### Band gap and effective electron mass of crystals of three elements

Below are the calculated band gap and effective electron mass of 14 crystals of three elements. The calculations used TPSS as implemented in VASP. Before these calculations, all structures were relaxed with PBEsol.

```
crystal          structure  band gap (eV)  electron mass (mₑ)
Zr3SnO8                R-3           3.50               0.862
CdZnS2                P3m1           1.64               0.165
Al4As3P               Pmm2           1.37               0.300
Zn3CdO4              P-43m           0.34               0.071
V2Cd2O7              Fd-3m           1.49               0.703
AgSbO2                C2/m           1.74               0.724
LaAs3O8                 Cm           2.14               1.336
In2Ge2O7              C2/m           2.24               0.242
Cd2Sb2O7             Fd-3m           0.66               0.196
RbMnF3    cubic perovskite           3.16               0.474
MgGeO3                C2/m           2.98               0.337
Zn2SiO4              I-42d           2.91               0.331
Nb2Cd2O7             Fd-3m           2.13               0.326
MgWO4             I4_1/amd           4.51               1.650
```

In effective electron mass, the table spans from Zn3CdO4, at 0.071 mₑ, up to MgWO4, at 1.650 mₑ. In most pairs of crystals, the one with the larger effective electron mass also has the larger band gap.

A departure from this pattern is seen for V2Cd2O7 and In2Ge2O7. Their effective electron masses are 0.703 mₑ and 0.242 mₑ, so V2Cd2O7 has the larger effective electron mass, but the band gaps are 1.49 eV and 2.24 eV, so the band gap of V2Cd2O7 is smaller. The 3 crystals that contain zinc have a mean effective electron mass of 0.189 mₑ, compared with 0.650 mₑ for the others.